Calculated band gap, electron affinity and mean nearest-neighbour distance for films with (010) faces that contain oxygen

We look at 12 films with (010) faces that contain oxygen. Their band gap, electron affinity and mean nearest-neighbour distance were calculated with PBEsol. The code was VASP 6.6.1.

| crystal | crystal structure | film | band gap (eV) | electron affinity (eV) | mean nearest-neighbour distance (Å) |
|---|---|---|---|---|---|
| AlAgO2(010) | Pna2_1 | 10.3 Å | 0.779 | 5.23 | 1.87 |
| HfGeO4(010) | Cmmm | 9.9 Å | 0.865 | 6.14 | 1.94 |
| MgSnO2(010) | P2_1/m | 5.3 Å | 1.460 | 3.06 | 2.01 |
| Li2NbSbO6(010) | Amm2 | 13.3 Å | 1.631 | 6.04 | 1.89 |
| Ge2N2O(010) | Cc | 8.1 Å | 1.792 | 4.79 | 1.80 |
| HfSnO4(010) | P2_1/m | 5.2 Å | 1.839 | 4.19 | 2.02 |
| La3B3S2O7(010) | – | 8 Å, S at the surface | 1.971 | 3.40 | 1.63 |
| ZrHf2O6(010) | – | 8 Å, Zr at the surface | 2.057 | 1.51 | 2.01 |
| NbAlO4(010) | P2_12_12 | 7.4 Å | 2.326 | 4.14 | 1.86 |
| Bi2O3(010) | P2_1/c | 8.1 Å | 2.410 | 2.68 | 2.12 |
| Y3AlO6(010) | Cm | 5.2 Å | 2.703 | 2.03 | 1.96 |
| LuTaO4(010) | P2/c | 5.4 Å | 4.600 | 3.17 | 1.94 |

The electron affinity ranges from 1.51 eV for ZrHf2O6(010) to 6.14 eV for HfGeO4(010). Compare band gap and electron affinity. In most cases, the crystal with the larger band gap has the smaller electron affinity.

The tendency does not hold for LuTaO4(010) and ZrHf2O6(010). The band gap is 4.600 eV for LuTaO4(010) and 2.057 eV for ZrHf2O6(010). The electron affinity is 3.17 eV for LuTaO4(010) and 1.51 eV for ZrHf2O6(010), so larger for LuTaO4(010). Compare also HfSnO4(010) with MgSnO2(010). The band gap is larger for HfSnO4(010) (1.839 eV) than for MgSnO2(010) (1.460 eV). The electron affinity of HfSnO4(010) (4.19 eV) is nevertheless larger than that of MgSnO2(010) (3.06 eV).